Crystals that contain silicon: mean nearest-neighbour distance and density

The table lists the mean nearest-neighbour distance and density of 19 crystals that contain silicon. All values were calculated with GFN1-xTB in tblite.

| crystal | structure | mean nearest-neighbour distance (Å) | density (g/cm³) |
|---|---|---|---|
| SiC7 | P-6m2 | 1.5683 | 2.3 |
| Si9GeC2 | P3m1 | 2.2128 | 2.6 |
| SiC | I2_12_12_1 | 1.8186 | 2.9 |
| Si3Ge | Pmma | 2.4313 | 2.9 |
| Si5GeC2 | Cm | 1.9262 | 3.0 |
| Si5CN8 | I-4 | 1.6744 | 3.3 |
| Si3Sn | R3 | 2.4434 | 3.5 |
| Si5Ge2Sn | Pm | 2.4357 | 3.6 |
| Si4SnC3 | Cm | 1.9738 | 3.9 |
| ZrSi2N4 | I-42d | 1.8095 | 4.3 |
| Si3Ge3SnC | P3m1 | 2.2652 | 4.3 |
| Si6GeSn4C | P-4m2 | 2.4198 | 4.4 |
| TaSi5Ge6 | Pmm2 | 2.4424 | 4.6 |
| SiGe2Sn | C2/m | 2.4841 | 4.8 |
| Si3Sn | I-42d | 2.5406 | 4.8 |
| Si3Sn5 | P3m1 | 2.6286 | 4.8 |
| Si3Ge4Sn2C | Cm | 2.2847 | 4.9 |
| SiGe3Sn2 | Imm2 | 2.5148 | 5.1 |
| SiGe3Sn4 | Cm | 2.5402 | 5.3 |

Of all crystals listed, SiGe3Sn4 has the highest density (5.3 g/cm³). SiC7 has the lowest density (2.3 g/cm³). Crystals with a larger mean nearest-neighbour distance tend to have a higher density. The trend is not strict.

The trend does not hold for Si3Ge and ZrSi2N4. Si3Ge has a larger mean nearest-neighbour distance than ZrSi2N4 (2.4313 Å and 1.8095 Å). Its density of 2.9 g/cm³ is still lower than the 4.3 g/cm³ of ZrSi2N4. Si3Ge and Si6GeSn4C are almost equal in mean nearest-neighbour distance. They are far apart in density: 2.9 g/cm³ against 4.4 g/cm³. Their values of mean nearest-neighbour distance are 2.4313 Å and 2.4198 Å.